## Crystals that contain cadmium and their mean nearest-neighbour distance, elastic constant C13, density and bulk modulus

In this section we compare 11 crystals that contain cadmium. With r2SCAN+rVV10 in the unnamed plane-wave code, we calculate their mean nearest-neighbour distance, elastic constant C13, density and bulk modulus, which the table lists.

```
crystal    structure  mean nearest-neighbour distance (Å)  C13 (GPa)  density (g/cm³)  bulk modulus (GPa)
CdPbI4          R-3m                                3.118        8.8              5.9                16.4
CdPbI4          P3m1                                3.117        8.8              5.9                16.4
CdI2            R-3m                                2.995        8.5              5.6                18.7
CdCl2           R-3m                                2.637       12.3              4.1                23.8
CdCoSe2        P-4m2                                2.603       23.0              5.8                27.3
Cd2AsI          P3m1                                2.667       11.1              5.4                29.4
Cd2TeSe         P3m1                                2.689       33.9              5.7                47.2
CdSn2Se2S       P3m1                                2.868       46.2              6.1                60.2
CdPbS2        P4/mmm                                2.848       28.8              6.9                68.1
La2MnCdO6        R-3                                2.027      104.0              7.0               159.2
Be3CdO4        I-42m                                1.732      150.3              4.9               185.1
```

The elastic constant C13 ranges from 8.5 GPa for CdI2 up to 150.3 GPa for Be3CdO4. Most crystals follow one pattern here: the higher the elastic constant C13, the higher the bulk modulus. CdPbI4 (R-3m) does not follow this trend. Its elastic constant C13 is higher than that of CdI2 (8.8 GPa against 8.5 GPa), but its bulk modulus is lower (16.4 GPa against 18.7 GPa).